**Data brief on films with (110) faces that contain oxygen: maximum atomic spin moment and mean nearest-neighbour distance**

The table holds calculated maximum atomic spin moment and mean nearest-neighbour distance for 9 films with (110) faces that contain oxygen. All runs used PBE in the unnamed plane-wave code.

```
crystal            crystal structure                    film  max. spin moment of an atom (μB)  mean nearest-neighbour distance (Å)
Na5La3Sm2O10(110)                  –  8 Å, Sm at the surface                              4.89                               2.2760
SrEuO2(110)                   P4/mmm                   7.7 Å                              6.62                               2.5010
MnZn2CdO4(110)                     –  9 Å, Mn at the surface                              3.98                               2.1521
HfVO4(110)                    I4_1md                   9.5 Å                              1.19                               1.8874
Na5La3Dy2O10(110)                  –  8 Å, Dy at the surface                              4.76                               2.2535
Cu2P2O7(110)                    C2/m                  10.4 Å                              0.65                               1.6129
Hf3V3S4O8(110)                     –   7 Å, S at the surface                              1.46                               2.0043
Hf3V3Se4O8(110)                    –  7 Å, Se at the surface                              1.53                               2.0453
TiTaO4(110)                   I4_1md                   4.8 Å                              0.53                               1.8953
```

The mean nearest-neighbour distance is largest for SrEuO2(110) and smallest for Cu2P2O7(110), at 2.5010 Å and 1.6129 Å respectively. I see a tendency for a larger maximum atomic spin moment to go with a larger mean nearest-neighbour distance. It is not without exceptions. HfVO4(110) and TiTaO4(110) do not fit the tendency. With 1.19 μB against 0.53 μB, HfVO4(110) has the larger maximum atomic spin moment, while its mean nearest-neighbour distance of 1.8874 Å is smaller than the 1.8953 Å of TiTaO4(110).